# Table of volume per atom and density of states near the Fermi level for crystals of three elements

This table holds calculated volume per atom and density of states near the Fermi level for 7 crystals of three elements. I ran the calculations in Quantum ESPRESSO at the PW91 level. The column with the mean atomic mass is taken from the formula, not from the calculations.

```
crystal            volume per atom (Å³)  DOS within 0.2 eV of the Fermi level (states/eV per atom)  mean atomic mass (u)
Sb2AsN (P-4m2)                    25.07                                                      0.262                  83.1
Cs2WCl6 (Fm-3m)                   32.54                                                      1.471                  73.6
Ti2InC (P6_3/mmc)                 15.18                                                      0.321                  55.6
ZrMoC2 (P-6m2)                    11.49                                                      0.190                  52.8
K2WCl6 (Fm-3m)                    27.57                                                      1.234                  52.7
Ti2GaC (P6_3/mmc)                 13.77                                                      0.345                  44.4
Ti4C3N (Pm-3m)                    10.00                                                      0.225                  30.2
```

As a rule, the density of states near the Fermi level and the volume per atom rise together in this table, though not in every case. The tendency does not hold for Ti2GaC and Sb2AsN. The density of states near the Fermi level of Ti2GaC is higher (0.345 states/eV per atom against 0.262 states/eV per atom), but its volume per atom (13.77 Å³) is smaller than that of Sb2AsN (25.07 Å³).